The table below lists the change in volume per atom and distance to the site's neighbours of 15 point defects in crystals that contain tantalum, all of which I calculated with PET-OMAD-S in UPET 0.3.1.

| crystal | crystal structure | defect | change in volume (%) | mean distance to neighbours (Å) |
|---|---|---|---|---|
| Ta2O2F3 | C2/c | Nb-doped, cell of 28 atoms | 0.03 | 2.09 |
| Ta2VN3 | P3 | 25% Ti | -1.88 | 2.14 |
| KTaO3 | cubic perovskite | F-doped, cell of 35 atoms | 0.78 | 2.20 |
| TaNb3C2 | P3m1 | O-doped, cell of 24 atoms | -0.52 | 2.21 |
| HfTiTa2Nb2C6 | P3m1 | W-doped, cell of 48 atoms | -0.75 | 2.22 |
| Ta2NbN3 | R32 | Hf-doped, cell of 24 atoms | 0.74 | 2.25 |
| HfTa4C5 | R-3m | Nb-doped, cell of 40 atoms | -0.47 | 2.26 |
| TaNb4N5 | Amm2 | 25% Zr | 2.34 | 2.29 |
| Ta2C | CdI2 type | P-doped, cell of 27 atoms | 2.86 | 2.34 |
| Ta3Nb5N8 | Pm | 10% Pb | 2.98 | 2.40 |
| TaWMoN3 | P3m1 | Cl-doped, cell of 24 atoms | 4.79 | 2.40 |
| Ta2NbC3 | I4/mmm | P-doped, cell of 30 atoms | 3.02 | 2.43 |
| TaAl3 | Cmmm | Hf-doped, cell of 36 atoms | 0.88 | 2.88 |
| Ta4SeS | P4mm | Te-doped, cell of 24 atoms | 7.45 | 2.90 |
| TiTaMo4 | Amm2 | Nb-doped, cell of 36 atoms | 0.36 | 2.92 |

- At the top of the range for change in volume per atom is Te-doped Ta4SeS with 7.45 %, and at the bottom is Ta2VN3 with 25% Ti with -1.88 %.
- There is a rough trend in the table. The crystals with a larger distance to the site's neighbours usually also have a larger change in volume per atom.
- For Nb-doped TiTaMo4 and P-doped Ta2C, the relation is reversed. The distance to the site's neighbours of Nb-doped TiTaMo4 is larger (2.92 Å against 2.34 Å), but its change in volume per atom is smaller (0.36 % against 2.86 %).
- Nb-doped HfTa4C5 is another exception: its distance to the site's neighbours is larger than that of F-doped KTaO3 (2.26 Å against 2.20 Å), but its change in volume per atom is smaller (-0.47 % against 0.78 %).
- Hf-doped TaAl3 and Te-doped Ta4SeS have nearly the same distance to the site's neighbours (2.88 Å and 2.90 Å), but their changes in volume per atom are clearly different, at 0.88 % and 7.45 %.